# Crystals of the Cu3Au type and their calculated lattice parameter a, Fermi velocity, density of states near the Fermi level and density

For 7 crystals of the Cu3Au type we calculated the lattice parameter a, Fermi velocity, density of states near the Fermi level and density with optB88-vdW in VASP, and the table collects the results.

```
crystal  a (Å)  mean Fermi velocity (×10⁵ m/s)  DOS within 0.2 eV of the Fermi level (states/eV per atom)  density (g/cm³)
LuAl3     4.19                            7.11                                                       0.34             5.78
Ni3Ge     3.58                            1.40                                                       0.61             9.04
HfIr3     3.97                            4.85                                                       0.72            20.03
NbIr3     3.94                            5.92                                                       0.42            18.22
TiAl3     3.98                            5.06                                                       0.60             3.40
Ta3Rh     4.10                            3.70                                                       1.18            15.55
ZrAl3     4.11                            6.96                                                       0.46             4.13
```

As a rough pattern, crystals with a larger lattice parameter a also tend to have a higher Fermi velocity, though not every pair follows it. Ta3Rh and NbIr3 go against the trend. Ta3Rh has the larger lattice parameter a of the two (4.10 Å versus 3.94 Å), but its Fermi velocity of 3.70 ×10⁵ m/s is lower than the 5.92 ×10⁵ m/s we get for NbIr3. For the 3 crystals that contain aluminium, the lattice parameter a averages 4.09 Å, compared with 3.90 Å for the remaining ones.